# Calculated values of change in volume per atom and substitution energy for point defects in crystals that contain aluminium

For 7 point defects in crystals that contain aluminium, the change in volume per atom and substitution energy were calculated with r2SCAN using VASP. The results are tabulated below.

```
crystal    crystal structure                      defect  change in volume (%)  substitution energy (eV)
LaAl3Au                 I4mm  Pt-doped, cell of 25 atoms                  -0.4                      -1.0
YScAlN3                   Cm  Zr-doped, cell of 24 atoms                   0.3                       0.4
Nb3AlCN3                Pmm2   B-doped, cell of 32 atoms                   0.9                       0.7
Al2Pt           antifluorite  Ir-doped, cell of 24 atoms                  -0.3                       0.6
AlGa2InO6                 R3  Sn-doped, cell of 40 atoms                   2.9                       5.8
AlGaSbAs                Pmm2  Pb-doped, cell of 32 atoms                   2.5                       1.4
Sr3AlO4F              I4/mcm   K-doped, cell of 36 atoms                   1.6                       4.1
```

Across the table, the change in volume per atom ranged from -0.4 % for Pt-doped LaAl3Au to 2.9 % for Sn-doped AlGa2InO6. Where the substitution energy was higher, the change in volume per atom was usually larger too. Against this, Ir-doped Al2Pt had a higher substitution energy than Zr-doped YScAlN3 (0.6 eV and 0.4 eV), while its change in volume per atom was smaller (-0.3 % and 0.3 %). Defect energies were given for neutral defects, with atoms exchanged against the pure elements.